Lattice parameter a and formation energy for a set of crystals of space group P3 that contain nitrogen

Listed here are lattice parameter a and formation energy for 12 crystals of space group P3 that contain nitrogen. They were obtained from calculations with VASP at the r2SCAN level.

```
crystal            a (Å)  formation energy (eV/atom)
Ba2SrSi6N2O12     7.4932                     -2.9573
ScGaIn4N6         6.0416                     -0.4943
GaIn4BN6          5.7486                     -0.1986
Sc3Al3GaIn4BN12   5.7400                     -0.9425
Sc3Al3Ga2In3BN12  5.6808                     -0.9777
Sc3Al3Ga3In2BN12  5.6279                     -1.0518
Ta3Nb3C2N         5.3776                     -0.7965
Ta3W3C2N          5.2692                     -0.4483
ZrHf2W3N6         5.2458                     -1.1848
Ta2NbN3           5.2162                     -1.3779
Ta2MoN3           5.1873                     -1.0277
Ta2RuN3           5.1826                     -0.7223
```

The largest lattice parameter a in the table belongs to Ba2SrSi6N2O12 (7.4932 Å), the smallest to Ta2RuN3 (5.1826 Å). Within this set, the formation energy does not follow the lattice parameter a in any evident way. A mean lattice parameter a of 5.2466 Å is found for the 5 crystals that contain tantalum, and one of 5.9397 Å for the rest.